## Computed values of maximum atomic spin moment and maximum gap near the Fermi level for point defects in crystals that contain oxygen

This entry records calculated maximum atomic spin moment and maximum gap near the Fermi level for 10 point defects in crystals that contain oxygen. All values were obtained with RS-DDH as implemented in the unnamed plane-wave code. The structures used here are those obtained from a relaxation with r2SCAN.

| crystal | crystal structure | defect | max. spin moment of an atom (μB) | max. gap near the Fermi level (eV) |
|---|---|---|---|---|
| Ca2Ga2O5 | Ima2 | Zn-doped, cell of 36 atoms | 0.19 | 3.118 |
| ScVO4 | I4_1/a | Mn-doped, cell of 24 atoms | 1.68 | 3.304 |
| Ni2SiO4 | spinel | As-doped, cell of 56 atoms | 1.72 | 1.685 |
| Ga4GeO8 | C2/m | Cd-doped, cell of 26 atoms | 0.29 | 2.547 |
| SiO2 | P4_12_12 | 6.25% Au | 0.35 | 3.591 |
| MoO3 | P2_1/c | Ir-doped, cell of 32 atoms | 1.06 | 1.421 |
| AlCuO2 | P6_3/mmc | Pt-doped, cell of 32 atoms | 0.28 | 1.119 |
| BiFeO3 | R3c | Ga-doped, cell of 40 atoms | 3.97 | 2.627 |
| MgTi2O5 | Cmcm | Cu-doped, cell of 48 atoms | 0.77 | 4.110 |
| TaInO4 | P2/c | Ge-doped, cell of 24 atoms | 0.40 | 3.685 |

Ga-doped BiFeO3 shows the largest maximum atomic spin moment, 3.97 μB, whereas Zn-doped Ca2Ga2O5 shows the smallest, 0.19 μB. For these crystals, knowing the maximum gap near the Fermi level gives little indication of the maximum atomic spin moment.